**Crystals of three elements, calculated bulk modulus and volume per atom**

Entries: 10 crystals of three elements. For each, bulk modulus and volume per atom as calculated with PBE (VASP).

```
crystal	bulk modulus (GPa)	volume per atom (Å³)
Cd5Se4S (R3m)	46.67	29.047
MgZnO2 (P-6m2)	132.18	11.597
CdSnN2 (P-4m2)	116.80	16.082
Sc3HfN4 (Pm-3m)	221.12	11.492
Al2CoRh (P4/mmm)	186.27	12.596
Si8GeC (Imm2)	95.78	18.404
Sc3AlN (Pm-3m)	109.20	17.267
LaOF (half-Heusler)	118.81	15.961
LaSc3N4 (Cmmm)	167.71	13.345
TaNb3N4 (Pm-3m)	315.73	10.783
```

Of all entries, Cd5Se4S has the largest volume per atom and TaNb3N4 the smallest (29.047 Å³ and 10.783 Å³). In most rows a higher bulk modulus goes with a smaller volume per atom. Counterexample: bulk modulus of Al2CoRh is higher than that of MgZnO2 (186.27 GPa, 132.18 GPa), yet the volume per atom of Al2CoRh is larger (12.596 Å³, 11.597 Å³).